For 15 crystals of two elements we calculated the effective hole mass and effective electron mass with PBEsol+D3, using GPAW 26.7.0. The results are collected in the table below.

```
crystal    structure  hole mass (mₑ)  electron mass (mₑ)
SiC      zinc blende           0.492                 0.3
MgF2          rutile           2.913                 0.5
InSe            C2/m           0.241                 0.2
SnS2       CdI2 type           0.615                 0.4
Au2O3           Fdd2           2.031                 0.9
SiC           P6_3mc           0.623                 0.3
ZnS           P6_3mc           0.396                 0.2
MgS        rock salt           0.485                 0.3
AlP      zinc blende           0.347                 0.3
AgCl       rock salt           0.600                 0.3
SO3             R-3c           1.787                 0.6
CdS           P6_3mc           0.297                 0.1
MgO        rock salt           0.848                 0.3
MgSe       rock salt           0.348                 0.3
ZnS         wurtzite           0.433                 0.2
```

The table shows a positive tendency between effective electron mass and effective hole mass. A larger effective electron mass mostly comes with a larger effective hole mass. When AlP and ZnS (wurtzite) are compared, the tendency is reversed: AlP has the larger effective electron mass, 0.3 mₑ against 0.2 mₑ, yet its effective hole mass is smaller, 0.347 mₑ against 0.433 mₑ. Averaged over the 3 crystals that contain oxygen, the effective hole mass is 1.555 mₑ, compared with 0.649 mₑ for the remaining crystals.